### Results for point defects in crystals that contain gallium: distance to the site's neighbours and change in volume per atom

I ran MACE-MPA-0+D3(BJ) calculations in MACE for 11 point defects in crystals that contain gallium, and the table gives the resulting distance to the site's neighbours and change in volume per atom.

```
crystal     crystal structure                                          defect  mean distance to neighbours (Å)  change in volume (%)
GaInTeSe                 P3m1                                           25% P                           2.5411                  −3.7
Ga3InTe4                 P3m1  25% Cl, +2% biaxial strain in the (0001) plane                           2.5603                  −2.8
Al3GaIn2N6               P31m                      Zn-doped, cell of 36 atoms                           2.0356                  −1.3
AlGaIn2Te4               P3m1                      Si-doped, cell of 32 atoms                           2.6194                  −0.9
Ga3AsP2                Cmc2_1                                        8.33% Zn                           2.3953                   0.2
Al3Ga2P5                   Cm                                        11.1% Zn                           2.3617                   0.3
Ga4As3P                    Pm                                        16.7% Ge                           2.4232                   0.3
AlGaPN                   P3m1                       S-doped, cell of 36 atoms                           2.3356                   0.4
Al2GaInO6                  Cm                                          25% Cd                           2.2490                   0.6
Ga4Se3S                  P3m1                                        6.25% Pb                           2.6831                   1.0
GaS                  P6_3/mmc                      Hg-doped, cell of 32 atoms                           2.5564                   1.7
```

The largest change in volume per atom in the table belongs to Hg-doped GaS (1.7 %), and the smallest to GaInTeSe with 25% P (−3.7 %). Comparing the distance to the site's neighbours with the change in volume per atom across the table, no consistent relation emerges.

For the 3 crystals that contain tellurium, the change in volume per atom averages −2.5 %. The remaining crystals average 0.4 %. For Ga3InTe4 with 25% Cl the distance to the site's neighbours is 2.5603 Å, and for Hg-doped GaS it is 2.5564 Å, so the two are close. Their changes in volume per atom, however, are −2.8 % and 1.7 %.